Calculated work function and density of states near the Fermi level of films that contain beryllium

Listed are 11 films that contain beryllium with their work function and density of states near the Fermi level, all computed at the PBE level in GPAW. The crystal structures were relaxed beforehand with PBEsol.

```
crystal            crystal structure                    film  work function (eV)  DOS within 0.2 eV of the Fermi level (states/eV per atom)
Be2GaCo4Ge(11-20)               R-3m                   3.8 Å                 4.4                                                       1.54
Ti3Be2Ga(10-10)                P-3m1                  14.6 Å                 3.5                                                       0.98
BeCdOs4Si2(110)                    –  8 Å, Cd at the surface                 4.4                                                       0.74
BeOs2Si(110)                       –  8 Å, Be at the surface                 5.0                                                       0.72
Hf3Be2Sn5(11-20)                   –  8 Å, Be at the surface                 4.1                                                       0.72
VBeOs4Si2(110)                     –   8 Å, V at the surface                 4.8                                                       0.69
MnBe2Co(110)                 Heusler                   3.7 Å                 4.5                                                       0.62
BeOs4Si2Ge(110)                    –  8 Å, Ge at the surface                 4.8                                                       0.55
BeAu(001)                      P2_13                   9.3 Å                 4.2                                                       0.25
BeAuSb(100)                   P6_3mc                   6.5 Å                 4.3                                                       0.24
BeAlB(110)                         –  9 Å, Al at the surface                 4.5                                                       0.11
```

Of these crystals, BeOs2Si(110) has the largest work function, at 5.0 eV, and Ti3Be2Ga(10-10) the smallest work function, at 3.5 eV. The work function and the density of states near the Fermi level show no clear relation in this table. Averaged over the 4 crystals that contain silicon, the work function is 4.8 eV. Over the others it is 4.2 eV.